## Data brief on crystals that contain gallium: band gaps

For 9 crystals that contain gallium, I give the band gaps below. These are calculated values, obtained with HISS as implemented in the unnamed code. The crystal structures were relaxed beforehand with r2SCAN. I took the mean atomic mass from the formula, not from the calculations.

| crystal | structure | band gap (eV) | mean atomic mass (u) |
|---|---|---|---|
| Ga2SbAs | Cm | 0.746 | 84.0 |
| Ga3In5 | Fmmm | 0.000 | 97.9 |
| GaIn | Cmmm | 0.000 | 92.3 |
| Ga7In | I4/mmm | 0.000 | 75.4 |
| GaAs | wurtzite | 1.710 | 72.3 |
| GaSb | wurtzite | 0.924 | 95.7 |
| Ga2AsP | Cm | 2.355 | 61.3 |
| ScZnGaO4 | R3m | 5.150 | 34.9 |
| Ga4SbAs3 | Cm | 0.812 | 78.2 |

Crystals with a larger band gap mostly have a lower mean atomic mass, though not in every case. Compare GaSb with Ga7In: GaSb has the larger band gap (0.924 eV versus 0.000 eV), but a mean atomic mass (95.7 u) that is higher than that of Ga7In (75.4 u). The 3 crystals that contain indium have a mean band gap of 0.000 eV. The others average 1.950 eV.